Using the unnamed code, we computed the Young's modulus, Poisson's ratio and mean nearest-neighbour distance of 14 crystals that contain tin at the HSE06 level. The results are listed in the table.

```
crystal,structure,Young's modulus (GPa),Poisson's ratio,mean nearest-neighbour distance (Å)
SiGe4SnN8,Pm,204,0.296,1.817
Si2Ge3SnN8,Pm,218,0.322,1.785
InNiAuSn,P3m1,88,0.355,2.622
CdSnO3,R3c,212,0.301,2.077
Si3Ge2SnN8,Pm,224,0.315,1.770
FeSn,CsCl type,90,0.412,2.663
NiPt2Sn,P4/mmm,218,0.329,2.765
Ge5SnN8,Pm,197,0.319,1.845
Ti6AlSnC2,Fm-3m,226,0.279,2.261
ZnSnO3,R3c,225,0.308,2.006
IrSn,P6/mmm,231,0.287,2.719
InCuSn,half-Heusler,66,0.329,2.768
VSnO4,Cmmm,316,0.284,1.936
CoIr2Sn3,Cmmm,222,0.279,2.656
```

In general, the Poisson's ratio decreases as the Young's modulus increases, so that a higher Young's modulus mostly goes with a lower Poisson's ratio. For Si3Ge2SnN8 and SiGe4SnN8 the trend is reversed: Si3Ge2SnN8 has the higher Young's modulus of the two (224 GPa against 204 GPa), while its Poisson's ratio is higher (0.315 against 0.296).